## Shear modulus, elastic constant C12 and mean nearest-neighbour distance calculated for crystals of space group R3m

We calculated the shear modulus, elastic constant C12 and mean nearest-neighbour distance of 13 crystals of space group R3m with PET-OMat-S in UPET 0.3.1. The table gives the values.

```
crystal     shear modulus (GPa)  C12 (GPa)  mean nearest-neighbour distance (Å)
NaTiNCl                   37.63         52                                 2.35
Ga5Sb4P                   29.48         29                                 2.59
Si4Ge5Sn                  43.56         33                                 2.44
ZrTiWC2                  116.98        109                                 2.17
YSc2Ga2N5                 62.09        129                                 2.23
InCuSe2                   19.12         42                                 2.50
Y2Sc2GaN5                 71.04        128                                 2.30
Ti2AlNi2Sb                72.66         68                                 2.46
Ti4MoCN4                 145.25        166                                 2.12
SiGe2Pb                   23.12         30                                 2.51
NiAgAsCl                  13.12         46                                 2.45
MgHgS2                    17.51         41                                 2.50
LiInS2                    15.17         30                                 2.43
```

Of the crystals in the table, Ti4MoCN4 had the highest shear modulus, at 145.25 GPa, and NiAgAsCl the lowest shear modulus, at 13.12 GPa. The elastic constant C12 and the shear modulus mostly rose together: crystals with a higher elastic constant C12 generally showed a higher shear modulus. Against this tendency, NiAgAsCl had a higher elastic constant C12 than Ga5Sb4P (46 GPa against 29 GPa) but a shear modulus that was lower (13.12 GPa against 29.48 GPa). Splitting the table gave a mean shear modulus of 93.13 GPa for the 4 crystals that contain titanium and of 32.69 GPa for the rest.